We calculated the maximum shift of a host atom, maximum gap near the Fermi level and defect formation energy of 16 point defects in crystals that contain tellurium. The method was PBEsol, and the program was the unnamed code.

| crystal | crystal structure | defect | max. shift of a host atom (Å) | max. gap near the Fermi level (eV) | defect formation energy (eV) |
|---|---|---|---|---|---|
| LaBiTeO2 | I4mm | Bi-on-La antisite, cell of 25 atoms | 0.044 | 0.88 | 5.2 |
| BaTe | CsCl type | Te interstitial, cell of 33 atoms | 0.812 | 0.25 | 4.3 |
| MgZn6Te2Se5 | R3m | Se vacancy (site 1 of 5), cell of 41 atoms | 0.829 | 0.27 | 3.5 |
| ZnCdTeSe | Cm | Se vacancy (next to 3 Cd and 1 Zn), cell of 23 atoms | 0.952 | 0.30 | 2.6 |
| CdTe | wurtzite | Cd vacancy, cell of 35 atoms | 0.307 | 0.77 | 2.5 |
| MgHgTeSe | R3m | Se vacancy, cell of 27 atoms | 1.533 | 0.61 | 2.3 |
| GaInTe2 | – | In-on-Te antisite (next to 3 Ga), sheet, cell of 36 atoms | 0.192 | 0.82 | 2.0 |
| InTe | – | Te vacancy, sheet, cell of 35 atoms | 0.482 | 0.68 | 2.0 |
| HgCdTe2 | Cm | Te vacancy (site 5 of 6), cell of 35 atoms | 2.389 | 0.34 | 1.7 |
| AlAgSnTe4 | I-4 | Te vacancy, cell of 34 atoms | 0.803 | 0.36 | 1.5 |
| MgPbTeSe | R3m | Mg interstitial, cell of 29 atoms | 0.467 | 0.39 | 1.4 |
| Zn5Cd5Te8S2 | Cm | Zn interstitial, cell of 41 atoms | 1.153 | 0.68 | 1.2 |
| RbTlTe | Pnma | Tl interstitial, cell of 25 atoms | 0.495 | 0.74 | 1.1 |
| MgZnCdTe3 | P3m1 | Zn-on-Mg antisite (site 2 of 2), cell of 48 atoms | 0.119 | 0.97 | 0.9 |
| Zn3Te2Se | I-4m2 | Te-on-Se antisite, cell of 30 atoms | 0.139 | 1.13 | 0.5 |
| LiIn2CuTe4 | I-4 | Li-on-Cu antisite, +2% biaxial strain in the (001) plane, cell of 32 atoms | 0.126 | 0.73 | −1.5 |

The Te vacancy in HgCdTe2 has the largest maximum shift of a host atom in the table, 2.389 Å. The Bi-on-La antisite in LaBiTeO2 has the smallest, 0.044 Å. The table shows a trend. When the maximum gap near the Fermi level is larger, the maximum shift of a host atom is mostly smaller. Compare the Se vacancy in MgHgTeSe and the Te interstitial in BaTe: maximum gap near the Fermi level 0.61 eV and 0.25 eV, maximum shift of a host atom 1.533 Å and 0.812 Å. Here the crystal with the larger maximum gap near the Fermi level has the larger maximum shift of a host atom, against the trend. The same happens with the Zn interstitial in Zn5Cd5Te8S2 and the Te vacancy in AlAgSnTe4. Here the Zn interstitial in Zn5Cd5Te8S2 has the larger maximum gap near the Fermi level (0.68 eV, while the Te vacancy in AlAgSnTe4 has 0.36 eV). Still, the Zn interstitial in Zn5Cd5Te8S2 has the larger maximum shift of a host atom: 1.153 Å against 0.803 Å.

These are neutral defects. The energies are given for atoms exchanged with the pure elements.